We calculate the band gaps of 7 crystals that contain caesium. We use PBE+SOC and run the calculations in SIESTA. The table below shows the results. All structures are first relaxed with PBEsol. Only then do we compute the values. No calculation gives the mean atomic mass. We take it from the formula.

```
crystal                    mean atomic mass (u)  band gap (eV)
CsAgH2 (R-3m)                              60.7          0.315
Cs2Pb2Br3Cl3 (Pmmm)                       102.6          0.605
CsNaH2 (R-3m)                              39.5          2.137
CsPbF3 (cubic perovskite)                  79.4          1.717
CsTlH2 (R-3m)                              84.8          0.000
CsKH2 (R-3m)                               43.5          2.473
CsRbH2 (R-3m)                              55.1          2.463
```

The band gap of CsKH2 is 2.473 eV. This is the largest value here. The smallest value belongs to CsTlH2, at 0.000 eV. The mean atomic mass and the band gap tend to move in opposite directions. A higher mean atomic mass usually goes with a smaller band gap.

An exception is Cs2Pb2Br3Cl3 against CsAgH2: Cs2Pb2Br3Cl3 has the higher mean atomic mass of the two (102.6 u against 60.7 u), yet its band gap of 0.605 eV is larger than that of CsAgH2 (0.315 eV). The series CsNaH2 2.137 eV, CsKH2 2.473 eV, CsRbH2 2.463 eV changes one element down a group. The band gap rises at some steps and falls at others.